Density, volume per atom and band gap for crystals that contain tellurium

The data cover 10 crystals that contain tellurium. Their density, volume per atom and band gap were computed in GPAW at the SCAN level. The mean atomic mass follows directly from the formula of each crystal.

```
crystal        structure  density (g/cm³)  mean atomic mass (u)  volume per atom (Å³)  band gap (eV)
GaAuTe2             R-3m            9.185                 130.5                 23.59           0.00
AgTe2Se           I4/mmm            7.255                 110.5                 25.29           0.00
GaInTe2             R-3m            6.729                 109.9                 27.13           0.00
Cd2TeSe              R3m            5.696                 107.8                 31.44           0.55
YAgTeS              Pmm2            5.779                  89.1                 25.60           0.42
Zn2TeSe             P3m1            5.556                  84.3                 25.21           0.95
MgTe         zinc blende            3.752                  76.0                 33.61           3.06
Zn2TeS              P3m1            5.114                  72.6                 23.58           0.69
Li2Al2Te3Se           C2            3.903                  66.2                 28.17           2.76
K3TeF              Pm-3m            3.062                  52.8                 28.63           3.14
```

The band gap and the density tend to move in opposite directions. Where the band gap is larger, the density is mostly lower. Zn2TeSe and Zn2TeS form an exception. The band gap of Zn2TeSe is 0.95 eV, against 0.69 eV for Zn2TeS. The density of Zn2TeSe is 5.556 g/cm³, which is higher than the 5.114 g/cm³ of Zn2TeS.